## Calculated formation energy, effective hole mass and band gap of crystals of space group P3m1

Using GPAW 26.7.0 and PBE, we calculated the formation energy, effective hole mass and band gap of 6 crystals of space group P3m1, and the table that follows lists them for each crystal.

```
crystal   formation energy (eV/atom)  hole mass (mₑ)  band gap (eV)
Zn5GeO6                       -1.276            3.02          0.373
MgNiO2                        -1.609            1.57          0.702
TiSi2C3                       -0.170            0.79          0.939
Zn6SeS5                       -0.797            0.42          1.482
Al2B2PN3                      -0.729            0.39          0.965
AlGa5As6                      -0.360            0.06          0.322
```

The band gap ranges from 0.322 eV for AlGa5As6 up to 1.482 eV for Zn6SeS5. A plot of the band gap against the effective hole mass would show the points scattered without a clear trend.